### Crystals that contain lithium compared by minimum direct gap and density

With WC in SIESTA 5.4.2, we calculate the minimum direct gap and density of 8 crystals that contain lithium and list them below. The formula fixes the mean atomic mass, so no calculation enters it.

```
crystal,structure,minimum direct gap (eV),density (g/cm³),mean atomic mass (u)
LiO,P-6m2,2.1,2.262,11.47
LiAlO2,P4_12_12,4.5,2.576,16.48
Li8PbO6,R-3,2.3,4.173,23.91
Li2ZrF6,P-31m,6.8,3.617,24.34
LiNbO3,C2/m,3.6,4.087,29.57
Li2TaNbO6,C2,3.7,5.346,38.37
Li2ZnCdP2,R3m,1.0,4.096,42.27
LiInSe2,Pna2_1,1.7,4.410,69.93
```

We find the highest density for Li2TaNbO6, at 5.346 g/cm³, and the lowest density for LiO, at 2.262 g/cm³. On the whole, the crystals with the higher density also have the higher mean atomic mass. The tendency fails for Li8PbO6 against LiNbO3: the density of Li8PbO6 is higher (4.173 g/cm³ versus 4.087 g/cm³), and still its mean atomic mass is lower (23.91 u versus 29.57 u). Density equals the mean atomic mass divided by the volume per atom. With the mass in u and the volume in Å³, we multiply by 1.6605 to get g/cm³.